We calculated the Poisson's ratio, Debye temperature and band gap for 8 crystals of space group P-4m2 that contain carbon using PBEsol in GPAW, and the results are gathered in the table.

```json
[
  {"crystal": "SiC3", "Poisson's ratio": 0.15, "elastic Debye temperature (K)": 1453, "band gap (eV)": 1.121},
  {"crystal": "GeC3", "Poisson's ratio": 0.17, "elastic Debye temperature (K)": 1059, "band gap (eV)": 1.166},
  {"crystal": "Si7C", "Poisson's ratio": 0.25, "elastic Debye temperature (K)": 655, "band gap (eV)": 0.000},
  {"crystal": "TiSiC2", "Poisson's ratio": 0.36, "elastic Debye temperature (K)": 590, "band gap (eV)": 0.364},
  {"crystal": "TiVC2", "Poisson's ratio": 0.36, "elastic Debye temperature (K)": 557, "band gap (eV)": 0.000},
  {"crystal": "GePbC2", "Poisson's ratio": 0.23, "elastic Debye temperature (K)": 444, "band gap (eV)": 0.463},
  {"crystal": "TiSnC2", "Poisson's ratio": 0.34, "elastic Debye temperature (K)": 427, "band gap (eV)": 0.651},
  {"crystal": "HfSiC2", "Poisson's ratio": 0.40, "elastic Debye temperature (K)": 323, "band gap (eV)": 0.000}
]
```

There is a general tendency for a higher Poisson's ratio to go with a smaller band gap. Do not expect it to hold for every pair. There are exceptions, TiSiC2 among them. Its Poisson's ratio (0.36) is higher than that of Si7C (0.25), while its band gap (0.364 eV) is larger than that of Si7C (0.000 eV).